Listed below are 16 crystals that contain hafnium together with their formation energy, maximum zone-centre phonon frequency without LO shift and c-axis product of resistivity and mean free path, as calculated with PBEsol using the unnamed code. The mean atomic mass in the table is not a calculated result but follows directly from the chemical formula.

```
crystal	formation energy (eV/atom)	max. phonon at Γ, no LO shift (cm⁻¹)	mean atomic mass (u)	c-axis product of resistivity and mean free path (×10⁻¹⁶ Ω m²)
ZrHfAlN3 (I4mm)	-1.5641	650	56	65.7
ZrHfSiN3 (I4mm)	-1.1968	708	57	72.7
ZrHfTiN3 (I4mm)	-1.8754	626	60	16.6
ZrHfRuN3 (P3m1)	-1.1756	588	69	10.1
ZrHfB2 (P4/mmm)	-0.4155	557	73	7.2
Hf2TiCN2 (P-3m1)	-1.5884	643	74	11.2
HfTiWC3 (P3m1)	-0.6547	669	74	15.7
ZrHfN2 (R3m)	-1.5262	532	74	12.5
HfNiRuSi2 (I-4m2)	-0.7746	547	79	8.7
ZrHf2C2N (P3m1)	-1.3386	652	81	22.0
ZrHf2CN2 (P3m1)	-1.6247	604	81	10.4
ZrHfAsC (P4/mmm)	-0.5946	387	89	11.6
HfTiGe2 (P4/mmm)	-0.5591	262	93	33.6
HfN (NiAs type)	-1.8521	661	96	5.9
Hf2PC (R3m)	-0.4471	586	100	13.3
HfTaV2Ge2 (P4mm)	-0.5568	332	101	23.4
```

Of all entries, ZrHfSiN3 shows the largest c-axis product of resistivity and mean free path and HfN the smallest, with values of 72.7 ×10⁻¹⁶ Ω m² and 5.9 ×10⁻¹⁶ Ω m². The c-axis product of resistivity and mean free path and the mean atomic mass show no clear relation in this table.

The calculations say nothing about whether these crystals can all be made. Some of them exist only on paper.